We calculated the band gap, surface energy, work function and density of states near the Fermi level of 9 films with (11-20) faces with PBE. The calculations were run in GPAW. The results are in the table.

```
crystal         crystal structure   film  band gap (eV)  surface energy (J/m²)  work function (eV)  DOS within 0.2 eV of the Fermi level (states/eV per atom)
Nb2CO(11-20)                P-6m2  4.5 Å          0.000                  2.488               3.654                                                      0.876
HfTiC2(11-20)                R-3m  8.0 Å          0.000                  3.472               3.835                                                      0.398
Mo2C(11-20)                 P-3m1  6.1 Å          0.000                  3.006               4.067                                                      0.920
TaC(11-20)                WC type  9.2 Å          0.000                  2.519               4.112                                                      0.548
FeNi(11-20)                  R-3m  3.8 Å          0.000                  2.192               4.238                                                      1.103
Ag2F(11-20)             CdI2 type  7.6 Å          0.000                  0.570               4.400                                                      0.129
NiCu(11-20)                  R-3m  7.5 Å          0.000                  1.966               4.419                                                      1.026
InCu2Sb(11-20)              P-6m2  8.4 Å          0.000                  0.764               4.422                                                      0.533
Si5C(11-20)                  P3m1  5.4 Å          0.000                  0.884               4.892                                                      0.276
```

The surface energy is highest for HfTiC2(11-20), at 3.472 J/m². It is lowest for Ag2F(11-20), at 0.570 J/m². Crystals with a larger work function mostly have a lower surface energy. This is a trend, not a strict rule. Mo2C(11-20) does not fit the trend when compared with Nb2CO(11-20). It has the larger work function of the two (4.067 eV and 3.654 eV). However, its surface energy is higher (3.006 J/m² and 2.488 J/m²).